**Computed band gap, density and mean nearest-neighbour distance for crystals that contain indium**

The band gap, density and mean nearest-neighbour distance of 10 crystals that contain indium were computed at the BLYP level with SIESTA. The table below gives the results.

| crystal | structure | band gap (eV) | density (g/cm³) | mean nearest-neighbour distance (Å) |
|---|---|---|---|---|
| Lu3InC | Pm-3m | 0.00 | 9.600 | 2.62 |
| MgZrInIr | F-43m | 0.55 | 9.199 | 2.92 |
| Zr2InCo2 | P4/mbm | 0.00 | 7.790 | 2.71 |
| Zr2InNi2 | P4/mbm | 0.00 | 7.680 | 2.69 |
| ScInN2 | Cm | 1.23 | 6.053 | 2.30 |
| AlGa2In3Cu6O12 | P-31m | 0.32 | 5.641 | 1.95 |
| Sc2InN3 | P-3m1 | 1.11 | 5.457 | 2.30 |
| AlInCu2O4 | P-3m1 | 0.54 | 5.387 | 1.95 |
| YAl2Ga4InN8 | Cm | 1.54 | 5.076 | 2.00 |
| Sc3InB | Pm-3m | 0.00 | 4.061 | 2.57 |

The mean nearest-neighbour distance mostly rose with the density across the table. Against this, AlGa2In3Cu6O12 had a higher density than Sc3InB (5.641 g/cm³ and 4.061 g/cm³), while its mean nearest-neighbour distance was smaller (1.95 Å and 2.57 Å).

Compared with measurement, BLYP volumes are usually a little larger and BLYP densities a little lower.